Here are 11 crystals that contain oxygen with their net spin moments per atom, calculated with r2SCAN using VASP. Before these calculations, I relaxed the structures with PBE+U. The mean atomic mass in the table is not a calculated result. It follows directly from the formula.

```
crystal,structure,net moment per atom (μB),mean atomic mass (u)
La3CoO6,Cmc2_1,0.400,57.2
Ba3Cr2TeO9,P6_3mc,0.001,52.5
Rb2Zn2FeO4,C2/c,0.000,46.8
VAl7Bi4O18,P2,0.067,45.5
Sr4Cr2InO9,Fmm2,0.313,44.6
BaScCo2O5,P4/nmm,0.111,42.2
FeAg2C2O6,R-3,0.000,35.6
Mn5Fe2SbO12,Cm,0.300,35.0
CrGa2O5,Cmcm,0.250,33.9
Ca3CoGe5O14,P321,0.130,33.3
Na6CoSi2O8,P-1,0.176,22.4
```

I can't see any clear relation between the mean atomic mass and the net spin moment per atom in this table. FeAg2C2O6 and Mn5Fe2SbO12 have nearly the same mean atomic mass (35.6 u and 35.0 u), but clearly different values of the net spin moment per atom: 0.000 μB against 0.300 μB.